Effective hole mass, effective electron mass and band gap, calculated with HSE06 in VASP 6.6.1, for 9 crystals that contain silicon. Values are below.

\begin{tabular}{lrrrr}
\hline
crystal & structure & hole mass (mₑ) & electron mass (mₑ) & band gap (eV) \\
\hline
SiO2 & I-42d & 2.511 & 0.560 & 7.6 \\
SiO2 & P4\_12\_12 & 1.667 & 0.553 & 7.4 \\
Hf2SiSnO8 & Immm & 1.550 & 0.412 & 3.8 \\
SiGe2SnO8 & Immm & 1.329 & 0.293 & 4.2 \\
Si3N4 & P6\_3/m & 0.958 & 0.477 & 5.8 \\
Ag2HgSiTe3S & Cm & 0.257 & 0.148 & 1.1 \\
Zn4SiSn3P8 & C2 & 0.237 & 0.376 & 2.0 \\
Ag2HgSiTe3Se & Cm & 0.236 & 0.113 & 0.9 \\
Au2HgSiTe3S & Cm & 0.213 & 0.153 & 0.8 \\
\hline
\end{tabular}

- Largest value of band gap is for SiO2 (I-42d) (7.6 eV). Smallest is for Au2HgSiTe3S (0.8 eV).
- Most crystals here follow one pattern. The larger the effective hole mass, the larger the band gap. A few break it.
- Hf2SiSnO8 and Si3N4 go against this. Effective hole mass: 1.550 mₑ for Hf2SiSnO8, 0.958 mₑ for Si3N4. Band gap: 3.8 eV for Hf2SiSnO8, 5.8 eV for Si3N4. So Hf2SiSnO8 has the larger effective hole mass but the smaller band gap.
- 3 crystals contain tellurium. Their mean band gap is 0.9 eV. The others average 5.1 eV.

Not all of these crystals may be possible to make. Calculations of this kind cannot tell. Some are only known on paper.